**Computed mean nearest-neighbour distance and surface energy for films with (311) faces**

The table below lists the mean nearest-neighbour distance and surface energy of 9 films with (311) faces, all calculated with PET-OMat-S in UPET.

```
crystal	crystal structure	film	mean nearest-neighbour distance (Å)	surface energy (J/m²)
Ni3Si(311)	Cu3Au type	6.3 Å	2.28	2.24
V(311)	bcc	4.1 Å	2.32	2.62
Co3Rh(311)	Cu3Au type	4.3 Å	2.37	2.28
Ni(311)	fcc	9.5 Å	2.42	2.46
Mo(311)	bcc	4.7 Å	2.45	2.88
GaFe3(311)	Cu3Au type	5.4 Å	2.47	2.15
Mg2Ge(311)	antifluorite	9.6 Å	2.66	1.05
Mg2Si(311)	antifluorite	22.9 Å	2.69	1.11
Au(311)	fcc	3.7 Å	2.80	0.85
```

The surface energy ranges from 0.85 J/m² for Au(311) to 2.88 J/m² for Mo(311). Crystals with a higher surface energy tend to have a smaller mean nearest-neighbour distance, although the trend is not without exceptions. Mo(311) and Ni3Si(311) show that the rule can fail. The surface energy is higher for Mo(311) (2.88 J/m²) than for Ni3Si(311) (2.24 J/m²), whereas the mean nearest-neighbour distance is larger for Mo(311) (2.45 Å) than for Ni3Si(311) (2.28 Å).